### Calculated Poisson's ratio, Debye temperature, formation energy and shear modulus of crystals that contain nitrogen

The table lists the Poisson's ratio, Debye temperature, formation energy and shear modulus of 13 crystals that contain nitrogen, calculated with PET-OMat-S in UPET.

\begin{tabular}{lrrrrr}
\hline
crystal & structure & Poisson's ratio & elastic Debye temperature (K) & formation energy (eV/atom) & shear modulus (GPa) \\
\hline
Al4As2PN & R3m & 0.3265 & 388.4 & -0.468 & 31.44 \\
HfGeSn2N4 & Cm & 0.2743 & 328.5 & -0.362 & 44.16 \\
In8AsN7 & R3 & 0.2977 & 336.8 & 0.270 & 45.94 \\
HfCrN2 & P3m1 & 0.3379 & 340.2 & -0.922 & 47.58 \\
Ca2PbN2 & I4/mmm & 0.2250 & 383.1 & -0.432 & 53.99 \\
Al2B2P3N & Fmm2 & 0.2436 & 753.9 & -0.322 & 82.61 \\
AlGa3In2N6 & Cm & 0.2559 & 541.4 & -0.438 & 87.02 \\
YScIn2N4 & I-4m2 & 0.2580 & 524.0 & -0.769 & 92.52 \\
ZrHf3N4 & Pm-3m & 0.2742 & 485.8 & -1.807 & 133.79 \\
Hf2VCN2 & P3m1 & 0.2296 & 555.8 & -1.330 & 158.34 \\
Ti5CN4 & Immm & 0.2386 & 877.7 & -1.617 & 169.02 \\
TaNb5N6 & P-62m & 0.2715 & 653.3 & -1.081 & 176.95 \\
HfVN2 & Imm2 & 0.2252 & 629.5 & -1.280 & 178.98 \\
\hline
\end{tabular}

Formation energy and shear modulus are negatively correlated in this set: crystals whose formation energy is higher mostly have a lower shear modulus. The trend does not hold for Al2B2P3N and Al4As2PN. Although the formation energy of Al2B2P3N, −0.322 eV/atom, is higher than that of Al4As2PN, −0.468 eV/atom, the shear modulus of Al2B2P3N (82.61 GPa) is higher than that of Al4As2PN (31.44 GPa). The mean formation energy is −0.312 eV/atom for the 3 crystals that contain indium and −0.962 eV/atom for all other crystals in the table. Not all of these crystals are necessarily makeable, and calculations of this kind do not decide the matter. Some exist only on paper.